Listed are 8 crystals of space group Fm-3m together with their effective electron mass, mean nearest-neighbour distance and effective hole mass. The values were calculated in GPAW with SCAN. While the other quantities are calculated, the mean atomic mass is fixed by the chemical formula.

| crystal | electron mass (mₑ) | mean nearest-neighbour distance (Å) | mean atomic mass (u) | hole mass (mₑ) |
|---|---|---|---|---|
| Tl2SiF6 | 0.549 | 1.9965 | 61 | 1.2 |
| Cs2LiBiBr6 | 0.508 | 2.9870 | 96 | 1.5 |
| Cs2NaBiBr6 | 0.448 | 3.0825 | 98 | 1.9 |
| Cs2AgSbCl6 | 0.361 | 2.8781 | 71 | 0.4 |
| Cs2AgAsCl6 | 0.349 | 2.7606 | 66 | 0.4 |
| Cs2AgBiBr6 | 0.286 | 3.0444 | 106 | 0.4 |
| Rb3Sb | 0.150 | 3.8137 | 95 | 1.0 |
| Na3Sb | 0.095 | 3.2230 | 48 | 0.3 |

In general, a larger effective electron mass goes together with a smaller mean nearest-neighbour distance in this set, although the relation is not strict. The tendency does not hold for Cs2LiBiBr6 and Cs2AgAsCl6. With an effective electron mass of 0.508 mₑ, Cs2LiBiBr6 exceeds Cs2AgAsCl6 (0.349 mₑ) in this respect, but its mean nearest-neighbour distance of 2.9870 Å is larger than that of Cs2AgAsCl6, which is 2.7606 Å. Among the crystals listed, Rb3Sb has the largest mean nearest-neighbour distance, at 3.8137 Å, and Tl2SiF6 the smallest, at 1.9965 Å.